Crystals of space group Cm: formation energy and mean nearest-neighbour distance

Calculations with r2SCAN in VASP 6.6.1 give the formation energy and mean nearest-neighbour distance of the 9 crystals of space group Cm listed in the table below. The mean atomic mass needs no calculation of this kind, since the formula determines it.

```
crystal       mean atomic mass (u)  formation energy (eV/atom)  mean nearest-neighbour distance (Å)
ScAl2B5N8                       17                       -1.02                               1.6550
AlInB2N4                        27                       -0.72                               1.6126
ScAlIn2O6                       40                       -2.59                               1.9808
ScAl2B5As8                      47                       -0.05                               2.1818
AlGa3As2P2                      56                       -0.52                               2.3861
TiCu4GeSe3S3                    59                       -0.58                               2.2925
AlGa3InAs3P2                    64                       -0.49                               2.4133
HfSnS3O                         68                       -1.41                               2.2364
Co2NiRhRu                       76                        0.10                               2.5261
```

A higher mean atomic mass mostly goes together with a larger mean nearest-neighbour distance in this table, although some crystals depart from this. Compare HfSnS3O with AlGa3As2P2. The mean atomic mass is 68 u for HfSnS3O and 56 u for AlGa3As2P2, so that of HfSnS3O is higher. Even so, the mean nearest-neighbour distance of HfSnS3O, 2.2364 Å, is smaller than that of AlGa3As2P2, 2.3861 Å.